**Volume per atom and density of crystals that contain germanium**

We calculated the volume per atom and density of 13 crystals that contain germanium with PBE, using the unnamed plane-wave code, and collect the values below. No calculation was needed for the mean atomic mass, which follows from the formula.

```
crystal    structure  volume per atom (Å³)  mean atomic mass (u)  density (g/cm³)
GeSnTe3       P6/mmm                  39.2                 114.8             4.87
Ga2GeTeSe       Cmmm                  32.7                  83.7             4.25
Ge2Sb          F-43m                  25.4                  89.0             5.82
Ge3Sn2         P-3m1                  23.6                  91.1             6.42
MgGeSe3         R-3c                  23.4                  66.8             4.73
TaW2Ge3       P4/mmm                  22.2                 127.8             9.53
TaPt2Ge3       P-4m2                  19.0                 131.5            11.52
TaPtGe4           Cm                  17.7                 111.1            10.42
Ti6Ge          P-62m                  17.0                  51.4             5.02
Ga2GeO2         P4mm                  15.8                  48.8             5.12
W3Ge        P6_3/mmc                  15.8                 156.0            16.44
GeB4P          F-43m                  13.1                  24.5             3.10
Si3GeC4        P-43m                  10.9                  25.6             3.90
```

Crystals with a higher mean atomic mass mostly have a higher density as well. Compare GeSnTe3 and Ge2Sb: the mean atomic mass is 114.8 u for GeSnTe3 and 89.0 u for Ge2Sb, while the density is 4.87 g/cm³ and 5.82 g/cm³. Against the tendency, the density of GeSnTe3 is lower. A volume per atom of 39.2 Å³ for GeSnTe3, against 25.4 Å³ for Ge2Sb, explains why GeSnTe3 is the less dense crystal even though its atoms are heavier. The mean density is 10.49 g/cm³ for the 3 crystals that contain tantalum and 5.97 g/cm³ for the remaining ones. The density spans from 3.10 g/cm³ for GeB4P to 16.44 g/cm³ for W3Ge.